Volume per atom and band gap of crystals of space group P2_1/m

Using SIESTA 5.4.2 with AM05, we computed the volume per atom and band gap of 9 crystals of space group P2_1/m. The table summarizes the results.

| crystal | volume per atom (Å³) | band gap (eV) |
|---|---|---|
| KIO3 | 19.829 | 2.77 |
| NiPtSiGe | 14.066 | 0.00 |
| RbPH2O4 | 13.336 | 5.31 |
| KClO3 | 17.886 | 5.18 |
| PdPtSiGe | 15.470 | 0.00 |
| KBrO3 | 19.099 | 4.02 |
| Pt2SiGe | 15.576 | 0.00 |
| CoPtSiGe | 13.767 | 0.00 |
| NiCu2Sn | 13.389 | 0.00 |

In this set, the volume per atom is largest for KIO3 (19.829 Å³) and smallest for RbPH2O4 (13.336 Å³). In this table, band gap and volume per atom show no clear relation. Averaged over the 3 entries that contain potassium, the volume per atom is 18.938 Å³. For the rest it is 14.267 Å³. In the series KClO3 17.886 Å³, KBrO3 19.099 Å³, KIO3 19.829 Å³, each step down the group brings a rise in volume per atom.